# Point defects in crystals that contain titanium: density of states near the Fermi level and defect formation energy

We run GPAW with r2SCAN on 8 point defects in crystals that contain titanium and report their calculated density of states near the Fermi level and defect formation energy in the table.

| crystal | crystal structure | defect | DOS within 0.4 eV of the Fermi level (states/eV per atom) | defect formation energy (eV) |
|---|---|---|---|---|
| ZrTi2CN2 | I4mm | Ti vacancy (next to 4 C and 2 N), cell of 29 atoms | 0.26 | 5.574 |
| HfTi2TaSi8 | Pm | Hf-on-Ti antisite (site 2 of 2), cell of 24 atoms | 0.33 | 0.108 |
| TiAl6W | C2/m | Al vacancy (next to 8 Al, 2 Ti and 2 W), cell of 23 atoms | 0.34 | 1.788 |
| ZrHfTiN3 | P3m1 | Zr vacancy, cell of 23 atoms | 0.31 | 2.400 |
| TiMo3CN3 | P3m1 | Ti-on-Mo antisite (site 3 of 3), cell of 32 atoms | 0.34 | −1.929 |
| HfTiTa2Si8 | Pm | Ta-on-Si antisite (site 3 of 8), cell of 24 atoms | 0.40 | 1.492 |
| ZrTiN2 | P-6m2 | N vacancy, cell of 35 atoms | 0.33 | 3.228 |
| Ti3AlC | Pm-3m | O interstitial, cell of 41 atoms | 0.60 | −4.249 |

The density of states near the Fermi level ranges from 0.26 states/eV per atom for the Ti vacancy in ZrTi2CN2 to 0.60 states/eV per atom for the O interstitial in Ti3AlC. Where the density of states near the Fermi level is higher, the defect formation energy is usually lower.

An exception is the Al vacancy in TiAl6W, whose density of states near the Fermi level of 0.34 states/eV per atom is higher than that of the Hf-on-Ti antisite in HfTi2TaSi8 (0.33 states/eV per atom), while its defect formation energy, 1.788 eV, is higher than that of the Hf-on-Ti antisite in HfTi2TaSi8, 0.108 eV. Averaged over the 4 crystals that contain nitrogen, the density of states near the Fermi level comes to 0.31 states/eV per atom, against 0.42 states/eV per atom for the rest. The energies given are for neutral defects and for exchange of atoms with the pure elements.